### Table of transverse speed of sound and mean nearest-neighbour distance for crystals of space group Cm

For 8 crystals of space group Cm, the transverse speed of sound and mean nearest-neighbour distance were calculated with PET-OMat-S in UPET 0.3.1. The results follow.

| crystal | transverse speed of sound (km/s) | mean nearest-neighbour distance (Å) |
|---|---|---|
| Si5SnC6 | 6.217 | 1.9062 |
| Al6SbN5 | 4.159 | 1.9579 |
| Zr2Hf3C4N | 4.067 | 2.3063 |
| Ga6AsN5 | 3.586 | 2.0112 |
| ZnIn2TeSe3 | 1.766 | 2.5721 |
| Ge2Sn2Te3Se | 1.682 | 2.8337 |
| AlGa2In3Te6 | 1.674 | 2.9788 |
| MgZnCd4Te6 | 1.638 | 2.7758 |

Where the transverse speed of sound is higher, the mean nearest-neighbour distance is mostly smaller. Zr2Hf3C4N and Ga6AsN5 depart from this. Zr2Hf3C4N has the higher transverse speed of sound (4.067 km/s against 3.586 km/s), yet its mean nearest-neighbour distance is larger (2.3063 Å against 2.0112 Å). AlGa2In3Te6 shows the largest mean nearest-neighbour distance of the set, 2.9788 Å, and Si5SnC6 the smallest, 1.9062 Å.